We calculated the static permittivity and minimum optical phonon frequency of 12 crystals of three elements. The calculations used r2SCAN+D3(BJ)-ATM and were run in the unnamed plane-wave code. Unlike the other columns, the mean atomic mass was not calculated. It is taken from the formula.

```
crystal            static relative permittivity  mean atomic mass (u)  min. optical phonon at Γ (cm⁻¹)
Au2BrCl (I4_1md)                            5.4                 127.3                            27.59
MgZn3Se4 (P3m1)                             8.6                  67.0                            39.83
Cs2SeBr6 (Fm-3m)                            7.4                  91.6                            42.06
K3TaO8 (I-42m)                              9.5                  35.5                            45.81
LiNbO2 (P6_3/mmc)                          14.4                  33.0                            74.07
GaAlP2 (P3m1)                              10.4                  39.7                            95.63
Al2AsP (Pmn2_1)                             9.8                  40.0                            96.96
ZnSnO3 (R3c)                               15.5                  46.4                           111.93
Al3AsP2 (Imm2)                              9.7                  36.3                           118.51
ZrHfO4 (I-4m2)                             13.7                  55.6                           130.78
Sc4InN5 (C2/m)                             41.3                  36.5                           134.53
CaTiO3 (P4mm)                              52.8                  27.2                           135.15
```

The static permittivity ranges from 5.4 for Au2BrCl to 52.8 for CaTiO3. In general, a higher minimum optical phonon frequency goes with a higher static permittivity. Al3AsP2 and LiNbO2 go against this. Al3AsP2 has a higher minimum optical phonon frequency (118.51 cm⁻¹ against 74.07 cm⁻¹), yet its static permittivity is lower (9.7 against 14.4).